The table below lists the surface energy and mean nearest-neighbour distance of 11 films that contain aluminium. I calculated all values with PBEsol in SIESTA.

```
crystal         crystal structure    film  surface energy (J/m²)  mean nearest-neighbour distance (Å)
InAlSb2(11-20)               P3m1   6.7 Å                    0.5                               2.7145
Li9Al4(001)                  C2/m  15.5 Å                    0.9                               2.7033
LaAlGe(110)                I4_1md   4.6 Å                    1.1                               2.6870
Al5Co(001)                   P2/m  19.4 Å                    1.2                               2.5882
AlRu(110)               CsCl type  16.8 Å                    2.7                               2.5773
Al2BiAs(11-20)                R3m   8.6 Å                    0.5                               2.5445
TaAlNiRu(110)                P4mm   8.4 Å                    2.2                               2.5198
Al3Ni(11-20)                 R-3m   4.3 Å                    1.6                               2.5106
Al5CoNi4(110)              P4/mmm   8.0 Å                    2.1                               2.4264
AlCoCu(110)          half-Heusler   7.7 Å                    0.9                               2.3551
AlInSbN(11-20)               P3m1   5.8 Å                    0.5                               2.1206
```

Knowing the mean nearest-neighbour distance of a crystal in this table does not help much in guessing its surface energy. Al5Co(001) and AlRu(110) have almost the same mean nearest-neighbour distance, 2.5882 Å and 2.5773 Å, but clearly different surface energies: 1.2 J/m² and 2.7 J/m². If I separate the 3 crystals that contain nickel from the others, their mean surface energy comes to 2.0 J/m², compared with 1.0 J/m².